The table lists the density and volume per atom of 14 crystals of space group P4/mmm that contain nitrogen, calculated with MACE-MPA-0 in MACE 0.3.16. No calculation is needed for the mean atomic mass, which the formula fixes.

| crystal | density (g/cm³) | volume per atom (Å³) | mean atomic mass (u) |
|---|---|---|---|
| Ta8N5 | 15.496 | 12.5 | 116.74 |
| Hf2CN | 13.334 | 11.9 | 95.75 |
| ZrTaN2 | 10.777 | 11.6 | 75.05 |
| HfTiN2 | 9.811 | 10.8 | 63.59 |
| LaLuN2 | 8.753 | 16.2 | 85.47 |
| LuYN2 | 8.565 | 14.1 | 72.97 |
| Nb2CN | 7.899 | 11.1 | 52.96 |
| AlBiN2 | 7.880 | 13.9 | 65.99 |
| GaInN2 | 7.655 | 11.5 | 53.14 |
| Mn6Zn2CN | 7.069 | 11.4 | 48.64 |
| TiNbCN | 6.616 | 10.5 | 41.70 |
| Al7GaN8 | 4.528 | 8.5 | 23.17 |
| Sr6TeCN2 | 4.329 | 26.6 | 69.33 |
| MgScNO | 3.814 | 10.8 | 24.82 |

On the whole, entries whose volume per atom is larger also show a higher mean atomic mass. Sr6TeCN2 runs against this trend: its volume per atom is larger than that of Ta8N5 (26.6 Å³ against 12.5 Å³), yet its mean atomic mass, at 69.33 u, is lower than the 116.74 u of Ta8N5.